The table lists the mean nearest-neighbour distance and density of 10 crystals of space group Pmmm that contain silicon, calculated with PBE in CP2K.

\begin{tabular}{lrr}
\hline
crystal & mean nearest-neighbour distance (Å) & density (g/cm³) \\
\hline
Zr2SiGeO8 & 1.94 & 5.06 \\
Co2PdRuSi8 & 2.35 & 5.35 \\
NiIr3Si8 & 2.41 & 7.91 \\
Ti2TaVSi4 & 2.55 & 6.25 \\
TaNbV2Si4 & 2.55 & 6.99 \\
Ti3WSi4 & 2.57 & 6.22 \\
Ti3VSi4 & 2.57 & 4.46 \\
Ni3Pt3Si2 & 2.60 & 13.07 \\
Ti3TaSi4 & 2.60 & 6.07 \\
Ti3NbSi4 & 2.61 & 4.83 \\
\hline
\end{tabular}

These data show no clear trend of mean nearest-neighbour distance with density. Going down the group, the mean nearest-neighbour distance does not change monotonically: Ti3VSi4 2.57 Å, Ti3NbSi4 2.61 Å, Ti3TaSi4 2.60 Å. The mean nearest-neighbour distance ranges from 1.94 Å for Zr2SiGeO8 to 2.61 Å for Ti3NbSi4.

Not all of these crystals need be makeable: such calculations do not show this, and some exist only on paper.